# Calculated band gap and formation energy for crystals that contain oxygen

We used the unnamed code with r2SCAN to calculate the band gap and formation energy of 9 crystals that contain oxygen. The table shows what came out. Only the mean atomic mass is not a calculated result here. It follows from the formula alone.

| crystal | structure | band gap (eV) | mean atomic mass (u) | formation energy (eV/atom) |
|---|---|---|---|---|
| BaPd4O8 | R-3m | 0.000 | 53 | -0.8409 |
| BaNb2Al2Pb3O12 | I4mm | 1.404 | 60 | -2.5593 |
| La2TiZnO6 | Fm-3m | 2.885 | 49 | -3.1846 |
| Ba2HfTiO6 | Amm2 | 3.287 | 60 | -3.5299 |
| Ti6O | P-31m | 0.000 | 43 | -0.8889 |
| ZnAl2SiO6 | P4/mmm | 0.000 | 24 | -1.3655 |
| Ba2Ti2S5O | I4/mmm | 0.000 | 55 | -2.1247 |
| LuYSc2O6 | P4/mmm | 2.987 | 45 | -3.2847 |
| La2ScInO6 | P2_1/c | 4.808 | 53 | -3.3217 |

When we compare the formation energy with the band gap, we see that a higher formation energy usually comes with a smaller band gap. This does not hold for La2ScInO6 and Ba2HfTiO6, though: the formation energy of La2ScInO6 is higher (-3.3217 eV/atom compared with -3.5299 eV/atom), yet its band gap is larger than that of Ba2HfTiO6 (4.808 eV compared with 3.287 eV). These results do not tell us if all the crystals can be made in practice. Some of them have only been described on paper.